### Calculated lattice parameter a and density of crystals with the spinel structure

Calculated values of the lattice parameter a and density follow for 15 crystals with the spinel structure. The method is SevenNet-0, and the program is SevenNet. Unlike the other columns, the mean atomic mass is fixed by the chemical formula.

\begin{tabular}{lrrr}
\hline
crystal & a (Å) & density (g/cm³) & mean atomic mass (u) \\
\hline
Ga2CuO4 & 8.442 & 5.894 & 38.1 \\
MnNi2O4 & 8.329 & 5.434 & 33.8 \\
In2CdS4 & 11.026 & 4.661 & 67.2 \\
Fe2CoO4 & 8.555 & 4.977 & 33.5 \\
In2NiS4 & 10.577 & 4.677 & 59.5 \\
Co2CuO4 & 8.106 & 6.120 & 35.1 \\
Y2CdS4 & 11.314 & 3.839 & 59.8 \\
Ni2CuO4 & 8.275 & 5.743 & 35.0 \\
Sc2MnS4 & 10.615 & 3.033 & 39.0 \\
Cr2FeS4 & 9.815 & 4.047 & 41.2 \\
ZnAl2Se4 & 10.705 & 4.713 & 62.2 \\
Ni2CuS4 & 9.543 & 4.725 & 44.2 \\
Cr2CdS4 & 10.330 & 4.153 & 49.2 \\
MgIn2O4 & 9.065 & 5.670 & 45.4 \\
LiMn2S4 & 9.851 & 3.405 & 35.0 \\
\hline
\end{tabular}

The lattice parameter a tends to fall as the density rises. An exception: In2CdS4, with a higher density than LiMn2S4 (4.661 g/cm³ against 3.405 g/cm³), has a lattice parameter a of 11.026 Å, which is larger than the 9.851 Å of LiMn2S4. The 6 crystals that contain oxygen have a mean lattice parameter a of 8.462 Å. The others have a mean of 10.420 Å.